### The density, density of states near the Fermi level and volume per atom of crystals that contain oxygen

This table collects 13 crystals that contain oxygen together with their density, density of states near the Fermi level and volume per atom. The values come from calculations with rSCAN, run in VASP. Unlike the other columns, the mean atomic mass is not calculated from the crystal structure but from the formula alone.

| crystal | density (g/cm³) | DOS within 0.2 eV of the Fermi level (states/eV per atom) | mean atomic mass (u) | volume per atom (Å³) |
|---|---|---|---|---|
| SbO2F (P4/mmm) | 4.932 | 0.092 | 43.2 | 14.54 |
| LiInO (P4/mmm) | 5.746 | 0.125 | 45.9 | 13.27 |
| CdHgO2 (P4/mmm) | 10.362 | 0.135 | 86.2 | 13.82 |
| Sr2TiNbO6 (P4/mmm) | 5.374 | 0.203 | 41.2 | 12.73 |
| IrWO5 (Amm2) | 8.253 | 0.237 | 65.2 | 13.11 |
| KBiO3 (cubic perovskite) | 6.604 | 0.315 | 59.2 | 14.89 |
| Sr2NbSnO6 (P4/mmm) | 5.945 | 0.350 | 48.3 | 13.49 |
| NbPbO3 (cubic perovskite) | 8.673 | 0.371 | 69.6 | 13.33 |
| TaO2 (P4_2/mnm) | 10.043 | 0.373 | 71.0 | 11.74 |
| RuSbO3 (P4mm) | 7.114 | 0.408 | 54.2 | 12.64 |
| IrO2 (rutile) | 11.583 | 0.490 | 74.7 | 10.71 |
| CaGeCO (P3m1) | 3.421 | 0.925 | 35.2 | 17.07 |
| SrGeCO (P3m1) | 4.088 | 0.949 | 47.1 | 19.12 |

Knowing the mean atomic mass of a crystal here does not tell you much about its density of states near the Fermi level. Of all the crystals in the table, SrGeCO has the highest density of states near the Fermi level, 0.949 states/eV per atom, and SbO2F has the lowest, 0.092 states/eV per atom.